Crystals of space group Cm that contain arsenic: density and mean nearest-neighbour distance

Listed below are the density and mean nearest-neighbour distance of 14 crystals of space group Cm that contain arsenic, as calculated with PET-OMAD-S in UPET. The column for mean atomic mass comes straight from the formula of each crystal, not from the calculations.

| crystal | density (g/cm³) | mean nearest-neighbour distance (Å) | mean atomic mass (u) |
|---|---|---|---|
| AlGaIn2Sb3As | 5.301 | 2.61 | 95.8 |
| Ga5InSb5As | 5.586 | 2.60 | 95.6 |
| In2AsP | 5.203 | 2.57 | 83.9 |
| AlIn4As5 | 5.280 | 2.56 | 86.1 |
| AlGaIn4As6 | 5.287 | 2.52 | 83.8 |
| Ga3In2SbAs4 | 5.503 | 2.50 | 86.0 |
| Al2In3As3P2 | 4.568 | 2.48 | 68.5 |
| AlGa3In2As6 | 5.176 | 2.48 | 76.3 |
| Al2AsP | 3.070 | 2.39 | 40.0 |
| Ga2AsP | 4.770 | 2.38 | 61.3 |
| Ga6As4PN | 5.264 | 2.26 | 63.6 |
| Al5GaIn2As6N2 | 4.607 | 2.21 | 57.0 |
| B2SbAs | 5.790 | 2.12 | 54.6 |
| Al2AsN | 3.838 | 2.04 | 35.7 |

Of all entries, AlGaIn2Sb3As has the largest mean nearest-neighbour distance (2.61 Å) and Al2AsN the smallest (2.04 Å). Across the table, a larger mean nearest-neighbour distance is mostly found in crystals whose mean atomic mass is higher. Against this tendency, Ga6As4PN has a higher mean atomic mass than Al2AsP (63.6 u against 40.0 u) but a smaller mean nearest-neighbour distance (2.26 Å against 2.39 Å). Down the group, the mean nearest-neighbour distance changes direction along the way: Al2AsP 2.39 Å, Ga2AsP 2.38 Å, In2AsP 2.57 Å.